# A table of minimum direct gaps for crystals that contain gallium

For this exercise we took 10 crystals that contain gallium and calculated their minimum direct gaps with r2SCAN, using the unnamed plane-wave code. The results are in the table. As a first step, done beforehand, the crystal structures had been relaxed with PBE. Note for beginners: the mean atomic mass was obtained from the chemical formula alone, not from the calculations.

\begin{tabular}{lrrr}
\hline
crystal & structure & mean atomic mass (u) & minimum direct gap (eV) \\
\hline
LiGaInCuO4 & P3m1 & 40 & 1.093 \\
YGa3O6 & R3 & 39 & 3.482 \\
Ga3InO6 & R3 & 42 & 2.655 \\
Ga2O3 & R-3c & 37 & 3.311 \\
YGaIn2O6 & R3 & 48 & 2.768 \\
Ga7As6P & R3m & 69 & 0.776 \\
Ga3InP4 & P3m1 & 56 & 1.165 \\
AlGaIn5N7 & R3m & 55 & 0.231 \\
GaAlSb2 & R3m & 85 & 0.513 \\
Ga5InN6 & P3m1 & 46 & 1.040 \\
\hline
\end{tabular}

The largest minimum direct gap in the table belonged to YGa3O6, with 3.482 eV, and the smallest to AlGaIn5N7, with 0.231 eV. Next we compared the minimum direct gap with the mean atomic mass. Crystals with a larger minimum direct gap mostly had a lower mean atomic mass, though not in every case. The trend breaks for YGaIn2O6 and LiGaInCuO4. Although the minimum direct gap of YGaIn2O6 is larger (2.768 eV, compared with 1.093 eV for LiGaInCuO4), the mean atomic mass of YGaIn2O6 is higher (48 u, compared with 40 u). Averaged over the 5 crystals that contain oxygen, the minimum direct gap was 2.662 eV. Averaged over the others, it was 0.745 eV.